The table below lists surface energy and mean nearest-neighbour distance for 7 films with (11-20) faces that contain palladium. All values were calculated with PET-OMAD-S in UPET 0.3.1.

```
crystal,crystal structure,film,surface energy (J/m²),mean nearest-neighbour distance (Å)
AuPd(11-20),R-3m,9.9 Å,1.593,2.74
CoPdO2(11-20),R-3m,5.6 Å,1.701,1.86
Ag2PdSn(11-20),P3m1,7.7 Å,0.762,2.67
AuPd2Te6(11-20),P-31m,14.2 Å,0.439,2.67
PdPtSnSb(11-20),P3m1,4.1 Å,0.798,2.62
PdS(11-20),NiAs type,10.8 Å,0.587,2.43
PdSb(11-20),NiAs type,4.1 Å,0.730,2.61
```

I see no clear relation between surface energy and mean nearest-neighbour distance in this table.